**Table of change in volume per atom and distance to the site's neighbours for niobium-doped crystals**

The values of change in volume per atom and distance to the site's neighbours in this table are calculated, not measured. They come from CHGNet 0.3.0 runs in the chgnet package for 11 niobium-doped crystals.

\begin{tabular}{lrrrr}
\hline
crystal & crystal structure & defect & change in volume (\%) & mean distance to neighbours (Å) \\
\hline
LaVO4 & P2\_1/c & Nb-doped, cell of 24 atoms & 1.868 & 1.8856 \\
HfGeO4 & I4\_1/a & Nb-doped, cell of 24 atoms & 2.376 & 1.9130 \\
WMoO6 & P4mm & Nb-doped, −1.5\% biaxial strain in the (001) plane, cell of 32 atoms & 1.764 & 1.9276 \\
ZrMnF6 & Fm-3m & Nb-doped, cell of 32 atoms & 0.351 & 1.9535 \\
Zr3HfO8 & Pmm2 & Nb-doped, cell of 24 atoms & -0.423 & 1.9824 \\
BaSrTi2O6 & Amm2 & Nb-doped, cell of 40 atoms & 0.713 & 2.0274 \\
Li2HfWO6 & R3 & Nb-doped, cell of 40 atoms & -0.446 & 2.0375 \\
TaNO & P2\_1/c & Nb-doped, cell of 24 atoms & 0.198 & 2.1246 \\
AlAs & zinc blende & Nb-doped, cell of 54 atoms & 0.236 & 2.4811 \\
ZnTe & zinc blende & Nb-doped, cell of 32 atoms & 1.311 & 2.6482 \\
ZrSi2 & Cmcm & Nb-doped, cell of 30 atoms & -1.013 & 2.7771 \\
\hline
\end{tabular}

The largest distance to the site's neighbours here is 2.7771 Å, for Nb-doped ZrSi2. The smallest is 1.8856 Å, for Nb-doped LaVO4. A larger distance to the site's neighbours usually goes with a smaller change in volume per atom here. This is a tendency, not a strict rule. Nb-doped ZnTe has a larger distance to the site's neighbours than Nb-doped Zr3HfO8, at 2.6482 Å against 1.9824 Å. Yet its change in volume per atom is larger, at 1.311 % against -0.423 %. Nb-doped WMoO6 and Nb-doped ZrMnF6 have nearly the same distance to the site's neighbours, at 1.9276 Å and 1.9535 Å. Their change in volume per atom differs clearly, at 1.764 % and 0.351 %.